Using Quantum ESPRESSO with LDA, band gaps were calculated for 9 crystals that contain magnesium. The table gives the results. Structures used here were first relaxed at the PBEsol level. No calculation lies behind the mean atomic mass. It is fixed by the composition in the formula.

```
crystal,mean atomic mass (u),band gap (eV)
MgInNi2 (Heusler),64.1,0.000
MgZnSn2O4 (P3m1),48.9,0.000
MgCuO2 (P3m1),30.0,0.000
MgAu (CsCl type),110.6,0.000
MgSiO3 (Cm),20.1,1.696
Sr2MgWO6 (I4/m),47.9,2.993
MgScGaO4 (R3m),29.0,3.224
Mg2SiO4 (spinel),20.1,4.988
MgF2 (rutile),20.8,6.754
```

A higher mean atomic mass tends to come with a smaller band gap in this set. Not every pair fits. MgScGaO4 has 29.0 u for the mean atomic mass and MgSiO3 has 20.1 u, but the band gap of MgScGaO4 (3.224 eV) is larger than that of MgSiO3 (1.696 eV).